Using PBEsol calculations run in the unnamed plane-wave code, the volume per atom, degree of spin polarisation near the Fermi level and density of states near the Fermi level were determined for 10 crystals of space group C2/m. The results are shown below. Unlike the other columns, the mean atomic mass does not come from the calculations. It is fixed by the formula of each crystal.

| crystal | volume per atom (Å³) | degree of spin polarisation (%) | DOS within 0.2 eV of the Fermi level (states/eV per atom) | mean atomic mass (u) |
|---|---|---|---|---|
| Nb3CrN4 | 10.034 | 23 | 0.53 | 48.34 |
| Al2CoRh | 12.894 | 6 | 0.77 | 53.95 |
| Cr2GaAuO4 | 11.493 | 16 | 0.25 | 54.34 |
| Fe4Ni | 10.940 | 13 | 1.13 | 56.41 |
| Fe5Ni2 | 10.908 | 13 | 1.08 | 56.66 |
| FeNi7 | 10.486 | 73 | 1.25 | 58.34 |
| CoCu4 | 11.119 | 54 | 0.74 | 62.62 |
| Ni7Pt | 11.064 | 75 | 1.57 | 75.74 |
| Co4Pd3 | 12.418 | 69 | 0.93 | 79.28 |
| FePt | 13.438 | 40 | 0.79 | 125.46 |

- Sorting the crystals by degree of spin polarisation near the Fermi level reveals a general tendency for the mean atomic mass to be higher where the degree of spin polarisation near the Fermi level is higher.
- A counterexample is provided by FeNi7, whose degree of spin polarisation near the Fermi level of 73 % is higher than the 40 % of FePt, while its mean atomic mass of 58.34 u is lower than that of FePt, which is 125.46 u.
- Likewise, Nb3CrN4 does not follow the tendency when set beside Fe4Ni. Its degree of spin polarisation near the Fermi level of 23 % is higher than the 13 % of Fe4Ni, while its mean atomic mass, at 48.34 u, is lower than the 56.41 u of Fe4Ni.
- Of the crystals listed, Ni7Pt has the highest degree of spin polarisation near the Fermi level (75 %), while the lowest degree of spin polarisation near the Fermi level belongs to Al2CoRh (6 %).